A look at the effective electron mass and density of crystals of three elements

For this comparison I took 10 crystals of three elements and calculated their effective electron mass and density with PBEsol, using Quantum ESPRESSO.

<table>
<tr><th>crystal</th><th>structure</th><th>electron mass (mₑ)</th><th>density (g/cm³)</th></tr>
<tr><td>Pb4TeS3</td><td>Cm</td><td>0.45</td><td>6.5</td></tr>
<tr><td>ZrSn3C4</td><td>P-43m</td><td>0.39</td><td>6.4</td></tr>
<tr><td>InAlN2</td><td>Pca2_1</td><td>0.19</td><td>5.6</td></tr>
<tr><td>Ge2TeS</td><td>Cm</td><td>0.17</td><td>5.6</td></tr>
<tr><td>Zn4TeS3</td><td>Cm</td><td>0.15</td><td>4.7</td></tr>
<tr><td>Zr3Si2O10</td><td>C2/m</td><td>1.38</td><td>4.7</td></tr>
<tr><td>Cd4SiS6</td><td>Cc</td><td>0.18</td><td>4.5</td></tr>
<tr><td>TiGe2O6</td><td>C2</td><td>1.30</td><td>3.5</td></tr>
<tr><td>Li8SnO6</td><td>R-3</td><td>0.61</td><td>3.4</td></tr>
<tr><td>Al5BN6</td><td>P3m1</td><td>0.35</td><td>3.3</td></tr>
</table>

The density tells me little about the effective electron mass here. The two do not seem to be related in any clear way. Averaging the effective electron mass gives 1.10 mₑ for the 3 crystals that contain oxygen and 0.27 mₑ for all the others.